Computed elastic constant C13 and Young's modulus for crystals that contain silicon

The following table contains the elastic constant C13 and Young's modulus of 10 crystals that contain silicon. These values were obtained by calculation with PET-OMAD-S, run in UPET 0.3.1.

| crystal | structure | C13 (GPa) | Young's modulus (GPa) |
|---|---|---|---|
| NaGaSi | P4/nmm | 20.57 | 38.7 |
| CaAl2SiPb | P3m1 | 32.47 | 43.6 |
| AlAgSiSe4 | I-4 | 30.99 | 50.9 |
| SiO2 | P4_32_12 | −9.20 | 53.6 |
| LaAg3Si2 | P6/mmm | 71.51 | 66.0 |
| Ta2Pt6Si | P-6 | 177.42 | 95.3 |
| Pd6SiGe2 | P-6 | 151.12 | 124.8 |
| YPd2Si2 | I4/mmm | 118.71 | 139.4 |
| Si3Pb2C5 | R3m | 74.96 | 219.2 |
| NbSi2 | P6_422 | 90.86 | 286.0 |

On the whole, where the Young's modulus was higher, the elastic constant C13 was higher too. This tendency did not hold for Si3Pb2C5 and Ta2Pt6Si. Although Si3Pb2C5 had the higher Young's modulus (219.2 GPa against 95.3 GPa), its elastic constant C13 of 74.96 GPa was lower than the 177.42 GPa of Ta2Pt6Si. Of the crystals in the table, Ta2Pt6Si had the highest elastic constant C13, at 177.42 GPa, and SiO2 the lowest, at −9.20 GPa.